## Computed Fermi velocity, lattice parameter a and density for crystals of the CsCl type that contain gold

We calculated the Fermi velocity, lattice parameter a and density of 9 crystals of the CsCl type that contain gold with PBE, using VASP, and the results are given below. The mean atomic mass was derived from the formula rather than computed.

<table>
<tr><th>crystal</th><th>mean Fermi velocity (×10⁵ m/s)</th><th>a (Å)</th><th>density (g/cm³)</th><th>mean atomic mass (u)</th></tr>
<tr><td>AuPt</td><td>4.3</td><td>3.225</td><td>19.4</td><td>196.0</td></tr>
<tr><td>AuIr</td><td>3.5</td><td>3.185</td><td>20.0</td><td>194.6</td></tr>
<tr><td>AuW</td><td>3.5</td><td>3.232</td><td>18.7</td><td>190.4</td></tr>
<tr><td>HfAu</td><td>3.8</td><td>3.397</td><td>15.9</td><td>187.7</td></tr>
<tr><td>LuAu</td><td>7.2</td><td>3.536</td><td>14.0</td><td>186.0</td></tr>
<tr><td>CdAu</td><td>15.0</td><td>3.393</td><td>13.2</td><td>154.7</td></tr>
<tr><td>AgAu</td><td>12.9</td><td>3.303</td><td>14.0</td><td>152.4</td></tr>
<tr><td>YAu</td><td>6.1</td><td>3.603</td><td>10.1</td><td>142.9</td></tr>
<tr><td>AlAu</td><td>10.5</td><td>3.217</td><td>11.2</td><td>112.0</td></tr>
</table>

Crystals with a higher Fermi velocity mostly had a lower density. This did not hold for AgAu and YAu. AgAu had a higher Fermi velocity (12.9 ×10⁵ m/s, against 6.1 ×10⁵ m/s for YAu), and yet its density was higher: 14.0 g/cm³ against 10.1 g/cm³.